For 6 crystals of space group Amm2, I give the effective hole mass, effective electron mass and band gap below. These are calculated values, obtained with PBE+D3(BJ) as implemented in CP2K. I took the mean atomic mass from the formula, not from the calculations.

```
crystal,mean atomic mass (u),hole mass (mₑ),electron mass (mₑ),band gap (eV)
Al4Sb3As,68.5,0.185,0.12,0.5
Al4AsP3,34.5,0.313,0.31,1.4
GaB5P2N4,20.1,0.463,0.26,1.0
SrCa3Zn2N4,39.5,0.767,1.28,0.7
Cd2SeSO8,38.7,1.629,0.41,2.0
CsRbSr2Cl6,60.6,1.793,0.42,5.3
```

Where the effective electron mass is larger, the effective hole mass is usually larger too. Compare Al4AsP3 with GaB5P2N4: Al4AsP3 has the larger effective electron mass (0.31 mₑ versus 0.26 mₑ), but an effective hole mass (0.313 mₑ) that is smaller than that of GaB5P2N4 (0.463 mₑ). For effective electron mass, the range runs from 0.12 mₑ for Al4Sb3As up to 1.28 mₑ for SrCa3Zn2N4.